# Crystals that contain yttrium: mean nearest-neighbour distance, bulk modulus and Poisson's ratio

This table covers 19 crystals that contain yttrium. It shows mean nearest-neighbour distance, bulk modulus and Poisson's ratio. These were computed with SevenNet-0, using SevenNet.

| crystal | structure | mean nearest-neighbour distance (Å) | bulk modulus (GPa) | Poisson's ratio |
|---|---|---|---|---|
| Y2Si2O7 | Fd-3m | 1.91 | 210 | 0.285 |
| LiYTi2O6 | Pmn2_1 | 1.93 | 127 | 0.304 |
| YAlO3 | R3m | 1.95 | 169 | 0.321 |
| Y4TaNb2SbO16 | C2 | 1.99 | 138 | 0.317 |
| YAlO3 | cubic perovskite | 2.01 | 197 | 0.261 |
| GdY3Ga4O12 | Pm | 2.06 | 170 | 0.317 |
| Y4ZrHfO10 | Amm2 | 2.14 | 141 | 0.349 |
| Y2ScBiO6 | R3 | 2.20 | 135 | 0.342 |
| Y2Sc4AlIn3N10 | C2 | 2.22 | 172 | 0.295 |
| Y4AlN5 | I4/mmm | 2.25 | 161 | 0.254 |
| YSc4N5 | Immm | 2.25 | 196 | 0.275 |
| YSc2In2N5 | Cm | 2.29 | 161 | 0.285 |
| La5YO9 | R3 | 2.38 | 111 | 0.384 |
| La5YO9 | P3m1 | 2.40 | 112 | 0.400 |
| Y2TaAs3O | Immm | 2.48 | 93 | 0.358 |
| Y3InP3N | P4/mmm | 2.74 | 91 | 0.300 |
| LiYRhSb | F-43m | 2.89 | 111 | 0.407 |
| YScTe2 | R-3m | 2.97 | 58 | 0.341 |
| YIr | CsCl type | 2.98 | 125 | 0.389 |

YIr has the largest mean nearest-neighbour distance, at 2.98 Å. Y2Si2O7 has the smallest, at 1.91 Å. As a rule, a larger mean nearest-neighbour distance comes with a lower bulk modulus. The rule is not strict. YSc4N5 and LiYTi2O6 are one exception. The mean nearest-neighbour distance of YSc4N5 is larger (2.25 Å against 1.93 Å). But its bulk modulus is higher (196 GPa against 127 GPa). YScTe2 and YIr have nearly the same mean nearest-neighbour distance: 2.97 Å and 2.98 Å. Their bulk modulus differs clearly: 58 GPa against 125 GPa.